# Formation energy and minimum direct gap across a set of crystals of three elements

Using CP2K 2026.2 with revPBE+D3(BJ), the formation energy and minimum direct gap were calculated for 10 crystals of three elements, and the results are gathered in the table. The mean atomic mass is not a calculated result but follows directly from the chemical formula.

```
crystal           mean atomic mass (u)  formation energy (eV/atom)  minimum direct gap (eV)
Ga4InAs5 (I-4m2)                  76.8                      -0.245                     0.25
Sb2Te2S (R3m)                    106.2                      -0.188                     0.25
SnPbAs2 (R3m)                    118.9                       0.139                     0.42
GaInSe2 (P-6m2)                   85.6                      -0.511                     0.54
Cd4Te3Se (P-43m)                 113.9                      -0.343                     0.74
Si2PbN4 (Cc)                      45.6                      -0.211                     1.19
K5NaSe3 (P-62m)                   50.6                      -0.969                     1.29
RbKO (P4/nmm)                     46.9                      -0.972                     1.54
MgCdS2 (P4/mmm)                   50.2                      -1.185                     1.66
Cd2As2O7 (C2/m)                   44.2                      -0.984                     1.93
```

- The highest formation energy in the table belongs to SnPbAs2 (0.139 eV/atom), and the lowest to MgCdS2 (-1.185 eV/atom).
- In this set the formation energy and the minimum direct gap pull in opposite directions: where the formation energy is higher, the minimum direct gap is mostly smaller.
- Still, there are departures from the trend, such as Si2PbN4 and GaInSe2. Here Si2PbN4 has the higher formation energy, at -0.211 eV/atom against -0.511 eV/atom, while its minimum direct gap is larger, at 1.19 eV against 0.54 eV.
- Of the crystals in the table, 3 contain cadmium. Their mean formation energy is -0.837 eV/atom, against -0.422 eV/atom for the others.